For 14 crystals of four elements, the minimum direct gaps were calculated with revPBE using Quantum ESPRESSO, and the results are gathered in the following table. The crystal structures used in these calculations had previously been relaxed with PBE. Unlike the other columns, the mean atomic mass is not calculated but simply follows from the formula of each crystal. Whether all of these crystals can be prepared is not something these calculations reveal, and several of them exist so far only on paper.

| crystal | structure | mean atomic mass (u) | minimum direct gap (eV) |
|---|---|---|---|
| YSc3AlN5 | R3m | 32.1 | 1.18 |
| Sc4In2BN7 | Imm2 | 37.0 | 0.59 |
| Na2TiWO6 | R3 | 37.4 | 2.30 |
| Sc4GaIn2N7 | Imm2 | 41.2 | 1.21 |
| NaLaZr2O6 | I-42m | 44.0 | 3.80 |
| Y2ScInN4 | I4/mmm | 49.2 | 0.53 |
| Ba2ScNbO6 | P4/mmm | 50.9 | 0.79 |
| SrLaInO4 | I4mm | 57.9 | 3.68 |
| La2AlBiO6 | P-6m2 | 61.0 | 2.94 |
| BaLaInO4 | I4mm | 65.0 | 3.53 |
| LaScBi2O6 | R3 | 69.8 | 3.22 |
| HfTiPb2O6 | P4/mmm | 73.7 | 1.73 |
| Pt2Sn2SeS7 | Cm | 77.6 | 1.17 |
| SnPbTeS | R3m | 121.4 | 0.30 |

The largest minimum direct gap in the table is found for NaLaZr2O6, namely 3.80 eV, and the smallest for SnPbTeS, namely 0.30 eV. No clear relation between the mean atomic mass and the minimum direct gap emerges from these results. Although the mean atomic mass of Sc4In2BN7 (37.0 u) is almost identical to that of Na2TiWO6 (37.4 u), the two differ markedly in minimum direct gap, with 0.59 eV against 2.30 eV.